**Tabulated mean nearest-neighbour distance and Poisson's ratio for crystals that contain caesium**

Calculated values of the mean nearest-neighbour distance and Poisson's ratio are given below for 13 crystals that contain caesium. They were obtained with SevenNet-l3i5, using SevenNet.

```
crystal      structure  mean nearest-neighbour distance (Å)  Poisson's ratio
Cs2TaNbO6       P4/mmm                                 2.24           0.2424
CsLuSeS           P2/m                                 2.96           0.2542
CsLiTa2O6       P4/mmm                                 2.19           0.2747
Cs4NbGaBr12       R-3m                                 2.82           0.3051
Cs3KBr4          Im-3m                                 3.75           0.3054
CsRbBr2         P4/mmm                                 3.70           0.3132
CsSrFe4As4        C2/m                                 2.53           0.3273
CsBiF4            R-3m                                 2.45           0.3400
Cs2WCl6          Fm-3m                                 2.70           0.3449
CsLiMoO4         F-43m                                 2.06           0.3458
CsRbClF           P4mm                                 2.96           0.3584
Cs2Pb3Bi          R-3m                                 3.65           0.3621
Cs6IClO2         P-6m2                                 3.09           0.3885
```

The values of the mean nearest-neighbour distance extend from 2.06 Å, obtained for CsLiMoO4, up to 3.75 Å, obtained for Cs3KBr4. When the entries are compared, no systematic connection is found between the Poisson's ratio and the mean nearest-neighbour distance. The comparison of CsRbClF with Cs2Pb3Bi is instructive. With a Poisson's ratio of 0.3584 and 0.3621, respectively, the two are almost alike in this respect, but their mean nearest-neighbour distances of 2.96 Å and 3.65 Å are clearly distinct.